**Mean nearest-neighbour distance and density across crystals that contain cadmium**

The table below has 15 crystals that contain cadmium in it. The columns are mean nearest-neighbour distance and density. None of it is measured. It all comes from TPSS runs in VASP.

| crystal | mean nearest-neighbour distance (Å) | density (g/cm³) |
|---|---|---|
| Cd2TeS (R3m) | 2.64 | 5.17 |
| KNbCdWO6 (F-43m) | 2.14 | 6.80 |
| CdSe (wurtzite) | 2.68 | 5.34 |
| CdTe (wurtzite) | 2.86 | 5.51 |
| ZnCd4Se5 (R3m) | 2.61 | 5.33 |
| ZnCd5Te6 (R3) | 2.78 | 5.55 |
| CdS (wurtzite) | 2.57 | 4.58 |
| Zn3Cd4S7 (Imm2) | 2.44 | 4.45 |
| ZnCd3S4 (P-43m) | 2.45 | 4.50 |
| Zr2Cd (I4/mmm) | 3.07 | 7.45 |
| Li6ZnCd (R-3m) | 2.78 | 2.64 |
| CdO (rock salt) | 2.37 | 8.00 |
| Nb6InCd (Pm-3) | 2.72 | 8.74 |
| Cd2SeS (P4/mmm) | 2.80 | 6.34 |
| CdPbS2 (R-3m) | 2.82 | 6.79 |

For the density, the two ends are Nb6InCd at 8.74 g/cm³ and Li6ZnCd at 2.64 g/cm³. Sort by the density and look at the mean nearest-neighbour distance. It jumps around. No clear relation.